### Density of states near the Fermi level and mean nearest-neighbour distance of crystals of three elements

With VASP, the density of states near the Fermi level and mean nearest-neighbour distance were computed at the PBEsol level for 9 crystals of three elements, which are collected in the following table.

| crystal | structure | DOS within 0.2 eV of the Fermi level (states/eV per atom) | mean nearest-neighbour distance (Å) |
|---|---|---|---|
| Cu2PtIr | R3m | 0.934 | 2.56 |
| YbInAu2 | Heusler | 0.381 | 2.96 |
| Ti2TaC2 | P6_3/mmc | 0.631 | 2.10 |
| Zr2TlC | P6_3/mmc | 0.291 | 2.51 |
| InCoO3 | cubic perovskite | 0.737 | 2.00 |
| InPt2P | Pmn2_1 | 0.311 | 2.46 |
| InAg6Pb | P4/mmm | 0.290 | 2.93 |
| Zr4Bi4C | I4/mmm | 0.989 | 2.68 |
| LaCu4Pd | R3m | 0.510 | 2.61 |

No clear relation between the mean nearest-neighbour distance and the density of states near the Fermi level is seen in this table. Of the crystals listed, 4 contain indium. Their mean density of states near the Fermi level is 0.430 states/eV per atom, against 0.671 states/eV per atom for the remaining entries.